In this section I turn to 7 crystals that contain indium. Their volume per atom and density, as listed below, come from calculations with PBEsol+D3(BJ)+ATM that I carried out in GPAW 26.7.0. Unlike the other columns, the mean atomic mass requires no calculation of the kind described here, since it is fixed by the formula.

```
crystal,structure,volume per atom (Å³),density (g/cm³),mean atomic mass (u)
In3Sb,Cu3Au type,25.05,7.7,117
GaInAs2,P-4m2,24.81,5.6,84
In2Au,antifluorite,22.41,10.5,142
Nb3In,Pm-3n,17.56,9.3,98
InAg3,Cu3Au type,17.08,10.7,110
InPd,CsCl type,16.61,11.1,111
InRh,CsCl type,15.87,11.4,109
```

The highest density in the table belongs to InRh and the lowest to GaInAs2. Looking down the table, I see that the crystals with a larger volume per atom mostly show a lower density. I note an exception in In3Sb and GaInAs2. Although In3Sb has a larger volume per atom (25.05 Å³) than GaInAs2 (24.81 Å³), its density of 7.7 g/cm³ is higher than the 5.6 g/cm³ found for GaInAs2. Although In3Sb has the larger volume per atom, it is the denser of the two because its atoms are heavier on average, with a mean atomic mass of 117 u against 84 u for GaInAs2.